## Calculated Fermi velocity and mean nearest-neighbour distance of crystals of space group P-6m2

The following table reports the Fermi velocity and mean nearest-neighbour distance of 15 crystals of space group P-6m2. All values were computed at the PBE level with VASP.

```
crystal   mean Fermi velocity (×10⁵ m/s)  mean nearest-neighbour distance (Å)
GaIr2Sn                            5.191                                 2.62
CoNiPd                             2.123                                 2.45
HfTaC2                             6.078                                 2.18
Co2PI                              2.928                                 2.42
TiWN2                              2.357                                 2.16
Mn2SbAs                            3.778                                 2.60
ZnSnO2                             5.157                                 2.24
CoNi2Cu                            2.771                                 2.47
TiTaC2                             5.794                                 2.12
Ru3Mo                              4.642                                 2.68
RuBC                               3.902                                 1.92
Ag2SnBi                           10.260                                 3.04
Nb2SeS                             4.494                                 2.55
LiInBiCl                           3.230                                 2.97
LaPtSb                             3.628                                 2.90
```

In the present data, the Fermi velocity gives no reliable indication of the mean nearest-neighbour distance.